For 6 crystals of space group Cmmm that contain oxygen, the following table gives the band gap and lattice parameter a as calculated with MS2 in VASP. The mean atomic mass is not a result of the calculations. It follows directly from the formula.

| crystal | mean atomic mass (u) | band gap (eV) | a (Å) |
|---|---|---|---|
| BaSr2Ru3O9 | 51 | 0.000 | 5.5979 |
| SiGeO4 | 27 | 3.389 | 6.0644 |
| GeSnO4 | 43 | 1.299 | 6.4622 |
| HfGeO4 | 53 | 1.893 | 6.5149 |
| HfSnO4 | 60 | 2.732 | 6.7661 |
| ZrHfO4 | 56 | 3.939 | 6.8339 |

Of all the crystals in the table, ZrHfO4 has the largest lattice parameter a at 6.8339 Å, while BaSr2Ru3O9 has the smallest lattice parameter a at 5.5979 Å. As a rule of thumb, the lattice parameter a tends to be larger where the mean atomic mass is higher. There are exceptions. BaSr2Ru3O9 goes against this: its mean atomic mass is higher than that of SiGeO4 (51 u against 27 u), yet its lattice parameter a is smaller (5.5979 Å against 6.0644 Å). Taking the 3 crystals that contain hafnium on their own, their lattice parameter a averages 6.7050 Å. For the remaining crystals the mean is 6.0415 Å.